Calculations with r2SCAN in VASP gave band gaps for 10 crystals of space group P1. The results are listed below. These calculations start from structures relaxed with another method, PBE. Unlike the other values, the mean atomic mass is fixed by the formula.

| crystal | mean atomic mass (u) | band gap (eV) |
|---|---|---|
| CsSrBr3 | 92.05 | 4.85 |
| CsSrI3 | 120.25 | 4.29 |
| Te4Se5 | 100.58 | 0.79 |
| ZrTiSi2O8 | 26.94 | 4.57 |
| WO3 | 57.96 | 2.91 |
| TaNbGeSe | 106.36 | 0.00 |
| MgW2P2O10 | 40.93 | 0.00 |
| CsSrCl3 | 65.38 | 5.66 |
| ZrHf2TiO8 | 52.01 | 3.58 |
| KLi2AuO2 | 46.99 | 2.61 |

The band gap and the mean atomic mass show no clear relation in this table. The crystals that contain strontium number 3. Their band gap is 4.93 eV on average, against 2.07 eV for the others. Series with one element moving down a group: CsSrCl3 5.66 eV, CsSrBr3 4.85 eV, CsSrI3 4.29 eV. The band gap falls at each step.